### The outward shift of the neighbours, gap between filled and empty levels, maximum shift of a host atom and defect formation energy of point defects in crystals that contain antimony

This table collects calculated outward shift of the neighbours, gap between filled and empty levels, maximum shift of a host atom and defect formation energy for 11 point defects in crystals that contain antimony. The calculations were carried out in VASP with rev-vdW-DF2.

```
crystal      crystal structure                                                    defect  mean outward shift of neighbours (Å)  gap between filled and empty levels (eV)  max. shift of a host atom (Å)  defect formation energy (eV)
ScGe2SbTe5                P3m1                       Sc-on-Sb antisite, cell of 36 atoms                                  −0.1                                     0.631                           0.27                          −2.5
GeBi2Sb2Te7               P3m1                Te vacancy (site 5 of 7), cell of 35 atoms                                  −0.1                                     0.257                           0.37                           2.0
GeSb2Te2Se2                R3m      Te vacancy (next to 3 Ge and 3 Sb), cell of 27 atoms                                  −0.1                                     0.235                           0.19                           1.5
Ge2BiSb3Te8                 Pm                Te vacancy (site 6 of 8), cell of 27 atoms                                  −0.2                                     0.202                           0.36                           1.5
SnBiSbSe4                  R3m                       Se-on-Sn antisite, cell of 28 atoms                                   0.2                                     0.176                           0.18                           1.6
GeSb4Te7                 P-3m1                Te vacancy (site 1 of 4), cell of 35 atoms                                  −0.2                                     0.085                           0.18                           1.5
GeSb2S4                    R3m         Ge-on-Sb antisite (site 2 of 2), cell of 28 atoms                                   0.0                                     0.000                           0.14                          −0.1
GeSb2Te4                   R3m                              Ge vacancy, cell of 27 atoms                                   0.0                                     0.000                           0.20                           1.0
GeBiSb3Te7                P3m1         Sb-on-Te antisite (site 7 of 7), cell of 36 atoms                                  −0.1                                     0.000                           0.12                           0.6
GeSb2Se4                     –  Ge-on-Sb antisite (site 2 of 2), sheet, cell of 28 atoms                                   0.0                                     0.000                           0.17                           0.0
GeBiSbSe4                  R3m                              Sb vacancy, cell of 27 atoms                                   0.0                                     0.000                           0.15                           1.6
```

There is a general tendency for the maximum shift of a host atom to be larger where the gap between filled and empty levels is larger. One exception concerns the Se-on-Sn antisite in SnBiSbSe4 and the Ge vacancy in GeSb2Te4. The gap between filled and empty levels is larger for the Se-on-Sn antisite in SnBiSbSe4 (0.176 eV) than for the Ge vacancy in GeSb2Te4 (0.000 eV), while the maximum shift of a host atom of the Se-on-Sn antisite in SnBiSbSe4, at 0.18 Å, is smaller than that of the Ge vacancy in GeSb2Te4, at 0.20 Å.

Each defect is neutral, and its energy is calculated for atoms exchanged with the pure elements.